# Worked example: mean nearest-neighbour distance, formation energy and density of states near the Fermi level of crystals that contain zirconium

This table gives calculated values of mean nearest-neighbour distance, formation energy and density of states near the Fermi level for 13 crystals that contain zirconium. The calculations were done with PBE in the unnamed plane-wave code. The mean atomic mass is included for comparison. It follows from the formula rather than from the calculations. A calculation like this says nothing about whether all of these crystals can be made. Some exist only on paper.

| crystal | structure | mean nearest-neighbour distance (Å) | mean atomic mass (u) | formation energy (eV/atom) | DOS within 0.2 eV of the Fermi level (states/eV per atom) |
|---|---|---|---|---|---|
| BaZrTe3 | P6_3/mmc | 3.11 | 122 | −1.18 | 0.394 |
| ZrV2 | cubic Laves | 2.75 | 64 | 0.04 | 2.063 |
| ZrWSi2Ge2 | Amm2 | 2.75 | 79 | −0.21 | 0.362 |
| NaZrS2 | R3m | 2.68 | 45 | −1.51 | 0.415 |
| ZrCu | Cm | 2.65 | 77 | −0.15 | 1.037 |
| ZrAgS2 | R3m | 2.64 | 66 | −0.97 | 0.418 |
| Zr2V2SiGe | P4mm | 2.63 | 64 | −0.72 | 0.489 |
| Zr2NbVSi4 | Pmmm | 2.61 | 55 | −0.39 | 0.544 |
| Zr2Pb2I3N3 | Pmm2 | 2.57 | 102 | −0.34 | 0.426 |
| ZrWSi2 | Pmc2_1 | 2.55 | 83 | −0.36 | 0.682 |
| ZrN | NiAs type | 2.30 | 53 | −1.68 | 0.275 |
| Zr4HfC2N3 | Cm | 2.30 | 61 | −1.46 | 0.252 |
| ZrTa2N3 | I4/mmm | 2.20 | 83 | −1.12 | 0.396 |

Of the crystals in the table, ZrV2 has the highest density of states near the Fermi level, at 2.063 states/eV per atom, and Zr4HfC2N3 has the lowest, at 0.252 states/eV per atom. The density of states near the Fermi level and the formation energy tend to rise together in this table, although not without exception. Not every pair follows this. The formation energy of ZrAgS2 (−0.97 eV/atom) is lower than that of ZrWSi2Ge2 (−0.21 eV/atom), even though ZrAgS2 has a higher density of states near the Fermi level, 0.418 states/eV per atom against 0.362 states/eV per atom. Averaged over the 3 crystals that contain vanadium, the density of states near the Fermi level is 1.032 states/eV per atom, compared with 0.466 states/eV per atom for the remaining crystals.